This entry records density of states near the Fermi level and work function of 7 films with (010) faces that contain silicon. The values were calculated with WC, using SIESTA. Before these calculations, the structures had been relaxed with PBEsol.

```
crystal,crystal structure,film,DOS within 0.2 eV of the Fermi level (states/eV per atom),work function (eV)
TiSi(010),Cmmm,8.2 Å,0.88,3.34
TiNbSi2(010),Cmmm,6.7 Å,0.82,3.63
CoCuSi2(010),Pmc2_1,5.7 Å,0.63,3.94
TiPdSi2(010),Pmc2_1,14.3 Å,0.58,4.59
Ni2Pd3PtSi3(010),Amm2,21.1 Å,0.26,4.61
Pt2SiGe(010),Pmc2_1,18.1 Å,0.39,4.61
NiPdSi2(010),Pmn2_1,10.7 Å,0.32,4.71
```

In most pairs of crystals, the one with the larger work function had the lower density of states near the Fermi level. Against this tendency, NiPdSi2(010) had a larger work function than Ni2Pd3PtSi3(010) (4.71 eV and 4.61 eV) but a higher density of states near the Fermi level (0.32 states/eV per atom and 0.26 states/eV per atom).

With a work function of 4.59 eV, TiPdSi2(010) was close to Ni2Pd3PtSi3(010) at 4.61 eV. In density of states near the Fermi level, however, the two stood apart, at 0.58 states/eV per atom and 0.26 states/eV per atom. Averaged over the 3 crystals that contain palladium, the work function was 4.64 eV. For the rest it was 3.88 eV.